This table holds calculated values, not measured ones: the mean nearest-neighbour distance and density of 16 crystals that contain copper, obtained with optPBE-vdW in VASP 6.6.1. I did not calculate the mean atomic mass. It comes directly from the chemical formula.

```
crystal             mean atomic mass (u)  mean nearest-neighbour distance (Å)  density (g/cm³)
Y2AlCu3O6 (C2/m)                    41.0                                 1.94              4.9
GaCuO2 (R-3m)                       41.3                                 1.92              6.0
CrCoCuS4 (P222)                     43.2                                 2.18              3.5
CrCu2S4 (P-42m)                     43.9                                 2.19              3.5
Ba3SrCu4O8 (Cm)                     55.1                                 2.08              5.6
CuInS2 (P-4m2)                      60.6                                 2.39              4.5
NiCu2 (I4/mmm)                      61.9                                 2.53              8.8
LuCuO2 (R-3m)                       67.6                                 1.95              7.5
In2Cu2TeS3 (C2)                     72.6                                 2.43              5.0
In4Cu4Se5S3 (Imm2)                  75.3                                 2.43              5.1
BaGa3Cu (I4mm)                      82.0                                 2.76              6.1
InCuSe2 (P-4m2)                     84.1                                 2.52              5.4
CuAgHgSiSe4 (I-4)                   89.5                                 2.45              5.9
In2Cu2Te3S (C2)                     96.4                                 2.51              5.5
Cu2GeTe3 (Imm2)                     97.1                                 2.61              5.7
BaCuSn3 (I4mm)                     111.4                                 2.89              6.6
```

A higher mean atomic mass usually goes with a larger mean nearest-neighbour distance here. The tendency does not hold for LuCuO2 and CrCu2S4. The mean atomic mass of LuCuO2 is 67.6 u and that of CrCu2S4 is 43.9 u, but the mean nearest-neighbour distance of LuCuO2, 1.95 Å, is smaller than the 2.19 Å of CrCu2S4.